Calculated formation energy, maximum zone-centre phonon frequency without LO shift and mean nearest-neighbour distance of crystals that contain scandium

Here we compare 11 crystals that contain scandium by their formation energy, maximum zone-centre phonon frequency without LO shift and mean nearest-neighbour distance. The values are not measured but calculated, with SevenNet-0 in SevenNet.

| crystal | structure | formation energy (eV/atom) | max. phonon at Γ, no LO shift (cm⁻¹) | mean nearest-neighbour distance (Å) |
|---|---|---|---|---|
| LiScTe2 | R3m | −1.0097 | 279.9 | 2.75 |
| ScTaGa2As2 | F222 | −0.4236 | 264.4 | 2.72 |
| ScHf2C3 | P-3m1 | −0.8284 | 705.4 | 2.31 |
| La2Sc4GaInN8 | Cmmm | −1.1690 | 657.4 | 2.25 |
| BaCaScNbO6 | R3 | −3.0872 | 759.0 | 2.14 |
| Sc4N3F3 | C2 | −2.5280 | 641.0 | 2.09 |
| Sc6BN7 | C2/m | −1.4004 | 751.2 | 2.07 |
| Sc2AgGeN4 | P-6m2 | −0.6114 | 582.4 | 2.05 |
| Sc2TaNbO8 | P2 | −3.1496 | 781.6 | 1.97 |
| ScTiAl2O6 | R3 | −3.0640 | 652.0 | 1.93 |
| ScCN2F | Cmcm | −1.5605 | 2072.4 | 1.56 |

Looking down the column for formation energy, we find the highest value for ScTaGa2As2 (−0.4236 eV/atom) and the lowest for Sc2TaNbO8 (−3.1496 eV/atom). Crystals with a higher maximum zone-centre phonon frequency without LO shift mostly have a lower formation energy. Compare ScHf2C3 with Sc4N3F3. The maximum zone-centre phonon frequency without LO shift of ScHf2C3 is 705.4 cm⁻¹, that of Sc4N3F3 641.0 cm⁻¹, and yet the formation energy of ScHf2C3 (−0.8284 eV/atom) is higher than that of Sc4N3F3 (−2.5280 eV/atom).